Reading a table of crystals of space group Imm2: band gap and effective hole mass

The band gap and effective hole mass of 6 crystals of space group Imm2 appear in the table that follows. They come from calculations with TASK, carried out in GPAW 26.7.0. It should be borne in mind that the atomic positions and cell shapes come from a prior relaxation with r2SCAN. The mean atomic mass column is obtained from the formula alone, not from the computed results.

\begin{tabular}{lrrr}
\hline
crystal & mean atomic mass (u) & band gap (eV) & hole mass (mₑ) \\
\hline
AlIn2As2P & 73 & 1.77 & 0.235 \\
Al4GaP4N & 32 & 1.36 & 0.440 \\
HfSi2PbO8 & 47 & 2.49 & 1.634 \\
CdHg2Se2S & 117 & 0.65 & 0.181 \\
Mg4ZnSe2S3 & 42 & 4.51 & 0.949 \\
ZnCd4Se2S3 & 77 & 2.18 & 0.474 \\
\hline
\end{tabular}

Of all the crystals listed, HfSi2PbO8 has the largest effective hole mass (1.634 mₑ) and CdHg2Se2S the smallest (0.181 mₑ). The effective hole mass and the band gap broadly rise together: the crystals with a larger effective hole mass are, for the most part, those with a larger band gap. This does not hold for every pair. Although the effective hole mass of Al4GaP4N (0.440 mₑ) is larger than that of AlIn2As2P (0.235 mₑ), the band gap of Al4GaP4N is smaller: 1.36 eV against 1.77 eV.

Whether all of these crystals can actually be made is not something these calculations reveal, and some have so far existed only on paper.